Volume per atom and density of crystals of space group Pm-3n

VASP was used with PBEsol to calculate volume per atom and density. The calculations cover 10 crystals of space group Pm-3n. The table below gives the results. Unlike the other values, the mean atomic mass requires no calculation. The formula determines it.

| crystal | volume per atom (Å³) | mean atomic mass (u) | density (g/cm³) |
|---|---|---|---|
| Ir | 14.66 | 192.22 | 21.77 |
| Re | 14.80 | 186.21 | 20.89 |
| Ba | 59.03 | 137.33 | 3.86 |
| Sb | 26.59 | 121.76 | 7.60 |
| Nb | 17.91 | 92.91 | 8.61 |
| As | 18.76 | 74.92 | 6.63 |
| V3Si | 12.58 | 45.23 | 5.97 |
| Sc | 24.55 | 44.96 | 3.04 |
| P | 13.94 | 30.97 | 3.69 |
| Mg | 22.99 | 24.30 | 1.76 |

In this table, a higher density tends to go with a higher mean atomic mass. The tendency has exceptions. Compare Nb with Ba. The density is 8.61 g/cm³ for Nb and 3.86 g/cm³ for Ba, so it is higher for Nb. The mean atomic mass is 92.91 u for Nb and 137.33 u for Ba, which is lower for Nb. The volume per atom of Ba is 59.03 Å³. For Nb it is 17.91 Å³. This difference makes Ba the less dense crystal, even though its atoms are heavier.